**Surface energy, work function and density of states near the Fermi level in a set of films with (010) faces that contain iridium**

This section reports calculated surface energy, work function and density of states near the Fermi level for 10 films with (010) faces that contain iridium. All values come from PBEsol calculations carried out in GPAW.

```
crystal        crystal structure    film  surface energy (J/m²)  work function (eV)  DOS within 0.2 eV of the Fermi level (states/eV per atom)
Al3Ir(010)                  C2/m   4.4 Å                    1.8               4.558                                                        0.7
PtIrSiGe(010)             P2_1/m   3.6 Å                    1.4               4.644                                                        0.5
TiIrSi(010)                 Pnma   5.8 Å                    2.7               4.645                                                        0.8
PtIrSi2(010)              P2_1/m   3.5 Å                    1.7               4.692                                                        0.5
IrRuGe2(010)              Pmn2_1  11.8 Å                    2.4               4.802                                                        0.6
AlCo2Ir(010)                Immm   4.1 Å                    2.2               4.883                                                        1.1
PdIrSi2(010)              Pmn2_1  10.8 Å                    2.4               4.980                                                        0.5
Pd2Ir(010)                  Cmmm  17.4 Å                    2.8               5.469                                                        1.6
PtIr(010)                   Pmmn   7.7 Å                    2.8               5.655                                                        1.4
PtIr3(010)                  Pmmn   3.8 Å                    3.0               5.854                                                        1.7
```

The work function ranges from 4.558 eV for Al3Ir(010) up to 5.854 eV for PtIr3(010). Crystals with a higher surface energy tend, on the whole, to have a larger work function as well. One departure from the trend involves TiIrSi(010) and AlCo2Ir(010). The surface energy is 2.7 J/m² for TiIrSi(010) and 2.2 J/m² for AlCo2Ir(010), whereas the work function is 4.645 eV and 4.883 eV respectively, so the work function of TiIrSi(010) is smaller despite its higher surface energy. Splitting the table, the 4 entries that contain silicon average 4.740 eV in work function, compared with 5.204 eV for the others.